Runs in VASP with rev-vdW-DF2 gave the effective hole mass and volume per atom of the 16 crystals that contain arsenic listed in the table. Mean atomic mass was not a result of the runs. It was worked out from each formula.

```
crystal     structure  mean atomic mass (u)  hole mass (mₑ)  volume per atom (Å³)
AlB4As2N3          Cm                  26.2           0.447                13.246
GaB3AsN3           Cm                  27.4           0.387                12.142
Ga2B2AsN3        Pmm2                  34.8           1.190                14.103
AlB3As4          Pmm2                  44.9           0.469                19.778
GaBAsP            R3m                  46.6           0.212                17.129
AlBAs2           Pmm2                  46.9           0.464                21.488
As2S3            Pnma                  49.2           0.786                21.428
AsS            P2_1/c                  53.5           1.182                24.368
GaInAsCl          R3m                  73.7           0.277                29.020
As2Se3           C2/m                  77.4           0.259                23.767
As4Te3S3           Cm                  77.9           0.296                24.587
Sb3As5Se12         Pm                  84.4           0.432                25.630
Sb5As3Se12         Pm                  89.1           0.470                26.387
Ge2As2Te5       P-3m1                 103.7           0.070                27.631
HgAsI2N          Amm2                 108.7           0.761                31.989
SrPbAsI           R3m                 124.2           0.634                34.526
```

The effective hole mass ranged from 0.070 mₑ for Ge2As2Te5 up to 1.190 mₑ for Ga2B2AsN3. Comparing the effective hole mass with the mean atomic mass gave no clear pattern for this set. AlB3As4 and Sb5As3Se12 had nearly the same effective hole mass (0.469 mₑ and 0.470 mₑ) but clearly different values of mean atomic mass (44.9 u and 89.1 u).